Table of crystals of space group P3m1 with shear modulus and Debye temperature

I computed shear modulus and Debye temperature for 9 crystals of space group P3m1 with Stillinger-Weber, using LAMMPS 22 Jul 2025. The results are in the table.

```json
[
  {"crystal": "Zn5Cd3S8", "shear modulus (GPa)": 35, "elastic Debye temperature (K)": 336.9},
  {"crystal": "Cd5HgTe4Se2", "shear modulus (GPa)": 21, "elastic Debye temperature (K)": 193.5},
  {"crystal": "Zn4Te3Se", "shear modulus (GPa)": 26, "elastic Debye temperature (K)": 239.5},
  {"crystal": "Hg2SeS", "shear modulus (GPa)": 21, "elastic Debye temperature (K)": 182.7},
  {"crystal": "Cd3SeS2", "shear modulus (GPa)": 38, "elastic Debye temperature (K)": 301.9},
  {"crystal": "ZnCd3SeS3", "shear modulus (GPa)": 40, "elastic Debye temperature (K)": 324.3},
  {"crystal": "Zn5HgTe5S", "shear modulus (GPa)": 21, "elastic Debye temperature (K)": 206.9},
  {"crystal": "Cd2Hg2SeS3", "shear modulus (GPa)": 30, "elastic Debye temperature (K)": 241.5},
  {"crystal": "Zn2CdTe3", "shear modulus (GPa)": 21, "elastic Debye temperature (K)": 202.7}
]
```

The Debye temperature is highest for Zn5Cd3S8, with 336.9 K, and lowest for Hg2SeS, with 182.7 K. Crystals with a higher Debye temperature mostly have a higher shear modulus too.

Compare Zn5Cd3S8 and Cd3SeS2. The Debye temperature of Zn5Cd3S8 is higher (336.9 K against 301.9 K), but its shear modulus, 35 GPa, is lower than that of Cd3SeS2, 38 GPa. Mean Debye temperature: 206.2 K for the 4 crystals that contain mercury, 281.1 K for the rest.